# Young's modulus and elastic constant C13 of crystals that contain oxygen

For 9 crystals that contain oxygen we computed the Young's modulus and elastic constant C13 with optB88-vdW in SIESTA 5.4.2, and the results are collected in the table.

```
crystal,Young's modulus (GPa),C13 (GPa)
ZrO2 (P4_2/nmc),161.87,57
K2SrSb2O7 (I4/mmm),129.33,41
HfO2 (P4_2/nmc),114.53,62
WMoO4 (P-6m2),163.78,22
CuSnO2 (P4mm),44.37,24
SiO2 (P4_2/mnm),466.32,168
ZrO2 (P4_2/mnm),235.90,141
IrO2 (rutile),230.85,196
Rb2Sn2O5 (P4/mmm),81.65,35
```

The elastic constant C13 spans the range from 22 GPa for WMoO4 to 196 GPa for IrO2. The Young's modulus and the elastic constant C13 broadly move together here. Where the Young's modulus is higher, the elastic constant C13 is mostly higher too. The tendency does not hold for WMoO4 and HfO2. The Young's modulus of WMoO4 is higher, 163.78 GPa compared with 114.53 GPa, but its elastic constant C13, 22 GPa, is lower than that of HfO2, 62 GPa.